Table of maximum gap near the Fermi level, maximum shift of a host atom and defect formation energy for point defects in crystals that contain strontium

This section reports the maximum gap near the Fermi level, maximum shift of a host atom and defect formation energy of 7 point defects in crystals that contain strontium. The values were calculated with VASP 6.6.1, using PBE.

\begin{tabular}{lrrrrr}
\hline
crystal & crystal structure & defect & max. gap near the Fermi level (eV) & max. shift of a host atom (Å) & defect formation energy (eV) \\
\hline
Sr2HfTiO6 & I4/m & Hf-on-Ti antisite, cell of 40 atoms & 2.79 & 0.13 & -1.053 \\
Sr2SnS4 & Ama2 & S-on-Sn antisite, cell of 28 atoms & 1.32 & 0.54 & 3.078 \\
Sr2H3I & P-3m1 & I vacancy, cell of 23 atoms & 0.27 & 0.02 & 3.501 \\
Sr2SeS & P4/nmm & Se vacancy (site 2 of 2), cell of 31 atoms & 1.46 & 0.02 & 4.542 \\
BaSrHfTiO6 & F-43m & Ba vacancy, cell of 39 atoms & 2.59 & 0.07 & 8.145 \\
SrTiO3 & cubic perovskite & Sr vacancy, cell of 39 atoms & 1.94 & 0.08 & 8.256 \\
Sr3Ti2O7 & I4/mmm & Ti vacancy, cell of 23 atoms & 1.53 & 0.22 & 14.565 \\
\hline
\end{tabular}

No clear relation between maximum shift of a host atom and maximum gap near the Fermi level is apparent in this table. Energies are given for neutral defects, with the pure elements as reference for the exchanged atoms.